We collect here the density and volume per atom of 7 crystals of space group C2/m that contain aluminium. Each value was computed with r2SCAN using the unnamed plane-wave code.

| crystal | density (g/cm³) | volume per atom (Å³) |
|---|---|---|
| TiAl | 3.9 | 16.10 |
| Li2AlGaO4 | 4.3 | 8.40 |
| AlWS4 | 4.9 | 19.00 |
| Al2GaInCu4O8 | 5.8 | 11.08 |
| HfZn3Al2Ga | 6.6 | 17.78 |
| AlWSe4 | 6.7 | 21.75 |
| AlWO4 | 7.7 | 9.90 |

Of the crystals listed, AlWSe4 has the largest volume per atom, at 21.75 Å³. The smallest volume per atom belongs to Li2AlGaO4, at 8.40 Å³. Within this table, the volume per atom and the density show no evident correlation. The density follows directly from the mean atomic mass and the volume per atom. It is their quotient. A factor of 1.6605 converts u/Å³ into g/cm³. Crystals that contain oxygen number 3 in this table. Their mean volume per atom is 9.79 Å³, compared with 18.66 Å³ for the others. In the series AlWO4 9.90 Å³, AlWS4 19.00 Å³, AlWSe4 21.75 Å³, one element moves down a group while the rest stays fixed. The volume per atom rises at every step.